### Distance to the site's neighbours and change in volume per atom across antimony-doped crystals that contain arsenic

For 7 antimony-doped crystals that contain arsenic, I ran PET-OMat-S+D3(BJ) calculations in UPET and collected the distance to the site's neighbours and change in volume per atom in the table below.

| crystal | crystal structure | defect | mean distance to neighbours (Å) | change in volume (%) |
|---|---|---|---|---|
| As4P3Cl3 | Pc | Sb-doped, cell of 40 atoms | 2.6556 | 0.96 |
| OsAs2 | Pnnm | Sb-doped, cell of 24 atoms | 2.5886 | 1.59 |
| CaZn2As2 | P-3m1 | Sb-doped, cell of 30 atoms | 2.7734 | 3.45 |
| GaAs | zinc blende | Sb-doped, cell of 32 atoms | 2.6021 | 1.47 |
| BAs | zinc blende | Sb-doped, cell of 32 atoms | 2.2040 | 1.82 |
| In4AsP3 | Amm2 | Sb-doped, cell of 32 atoms | 2.7541 | 1.35 |
| RbKAs2F12 | P-1 | Sb-doped, cell of 32 atoms | 1.9182 | 1.97 |

The extremes of the change in volume per atom are Sb-doped CaZn2As2 at 3.45 % and Sb-doped As4P3Cl3 at 0.96 %. Sorting by distance to the site's neighbours does not put the change in volume per atom in any recognizable order.